The table below lists the minimum direct gap and ionisation energy of 10 films with (100) faces, all calculated with PBE in GPAW. It should be borne in mind that the atomic positions and cell shapes come from a prior relaxation with LDA.

```
crystal          crystal structure                    film  minimum direct gap (eV)  ionisation energy (eV)
CO2(100)                  P4_12_12                   8.0 Å                    4.372                    7.69
ZrTiO4(100)                  I-4m2                   7.7 Å                    3.345                    6.71
Ga2O3(100)                    C2/m                  17.7 Å                    2.494                    6.94
Cd2SeS(100)                 Pmn2_1                   8.3 Å                    1.800                    5.90
Bi2TeO2(100)                I4/mmm                   3.9 Å                    1.406                    4.49
HfSnO4(100)                   Cmmm                  10.1 Å                    1.237                    7.28
ScIn3Te2S2(100)                  –   8 Å, S at the surface                    1.037                    5.62
ScIn3Te4(100)                    –  8 Å, Te at the surface                    0.795                    4.91
GaTlSe2(100)                I4/mcm                  11.7 Å                    0.576                    5.44
In4Se3(100)                   Pnnm                  12.1 Å                    0.344                    4.20
```

The highest ionisation energy in the table belongs to CO2(100), at 7.69 eV, and the lowest to In4Se3(100), at 4.20 eV. As a general tendency, where the ionisation energy is higher, the minimum direct gap is larger too. Compare HfSnO4(100) with ZrTiO4(100): HfSnO4(100) has the higher ionisation energy, 7.28 eV as against 6.71 eV, and yet its minimum direct gap (1.237 eV) is smaller than that of ZrTiO4(100) (3.345 eV). If we group together the 3 crystals that contain indium, their ionisation energies average 4.91 eV. The other crystals average 6.35 eV.